# Calculated gap between filled and empty levels and defect formation energy of point defects in crystals that contain aluminium

The following table summarises the gap between filled and empty levels and defect formation energy obtained so far for 17 point defects in crystals that contain aluminium. Every value comes from a calculation with PBEsol, run in Quantum ESPRESSO 7.5.

| crystal | crystal structure | defect | gap between filled and empty levels (eV) | defect formation energy (eV) |
|---|---|---|---|---|
| InAlN2 | P3m1 | N-on-Al antisite, cell of 36 atoms | 0.586 | 7.462 |
| ScAlN2 | Cm | N vacancy (site 1 of 6), cell of 35 atoms | 0.000 | 3.900 |
| Al6As5P | Cm | Al-on-As antisite (site 2 of 3), cell of 36 atoms | 0.000 | 3.773 |
| GaAlP2 | R3m | P vacancy (next to 1 Al and 3 Ga), cell of 31 atoms | 0.000 | 3.285 |
| Al3GaO6 | R3 | Ga-on-Al antisite (site 2 of 3), cell of 40 atoms | 4.685 | 3.017 |
| Al2Ru | I4/mmm | Ru vacancy, −0.5% biaxial strain in the (001) plane, cell of 26 atoms | 0.000 | 2.885 |
| AlInSbP | Pmm2 | P vacancy, cell of 31 atoms | 0.000 | 2.561 |
| GaAl3N4 | Pm-3m | Ga-on-Al antisite, cell of 32 atoms | 1.774 | 2.525 |
| LaAlO3 | Imma | O interstitial, cell of 41 atoms | 4.030 | 2.508 |
| Al2GaIn3Sb6 | P-4m2 | In vacancy (site 2 of 2), cell of 23 atoms | 0.000 | 2.363 |
| Al5GaSb2As4 | Cm | As-on-Al antisite (site 3 of 5), cell of 24 atoms | 0.030 | 1.991 |
| AlGa2N3 | Cmc2_1 | Ga-on-Al antisite, cell of 24 atoms | 2.474 | 1.779 |
| Al2Ga3InP3N3 | P31m | P vacancy (next to 1 Al and 3 Ga), cell of 35 atoms | 0.000 | 1.273 |
| AlGaInAs3 | P3m1 | In-on-Al antisite, cell of 24 atoms | 0.075 | 0.487 |
| AlCuBrN | I2_12_12_1 | Li interstitial, +1.6% biaxial strain in the (001) plane, cell of 33 atoms | 0.000 | −0.203 |
| Al4RuOs | C2/m | Ru-on-Os antisite, cell of 36 atoms | 0.000 | −0.385 |
| AlGaIn2N4 | I-4 | Ga-on-In antisite (site 1 of 2), cell of 32 atoms | 0.989 | −0.829 |

The highest defect formation energy in the table belongs to the N-on-Al antisite in InAlN2 (7.462 eV), and the lowest to the Ga-on-In antisite in AlGaIn2N4 (−0.829 eV). Within this set, the defect formation energy does not follow the gap between filled and empty levels in any recognisable way. Defect energies are reported for neutral defects, with atoms exchanged against the pure elements.